**Surface energy and mean nearest-neighbour distance for a set of films with (0001) faces**

The table lists the surface energy and mean nearest-neighbour distance of 10 films with (0001) faces, calculated with PET-OMAD-S+D3(BJ) in UPET.

```
crystal,crystal structure,film,surface energy (J/m²),mean nearest-neighbour distance (Å)
Si3N4(0001),P6_3/m,5.8 Å,3.1,1.66
CrSi2(0001),P6_422,10.5 Å,2.8,2.39
Ge3N4(0001),P6_3/m,7.8 Å,2.4,1.79
Sn3N4(0001),P6_3/m,5.2 Å,2.0,2.00
Rh2O3(0001),R-3c,9.2 Å,1.9,1.95
Y2O3(0001),R-3c,5.0 Å,1.7,2.10
AlGaO3(0001),R-3,13.3 Å,1.5,1.86
MgSnO3(0001),R-3,9.4 Å,1.4,1.99
GeO2(0001),P3_221,9.5 Å,1.0,1.74
In2S3(0001),R-3c,8.8 Å,0.3,2.56
```

Comparing the mean nearest-neighbour distance with the surface energy for these crystals gives no clear relation. Of the crystals in the table, 3 contain nitrogen. Their mean surface energy is 2.5 J/m², while that of the others is 1.5 J/m².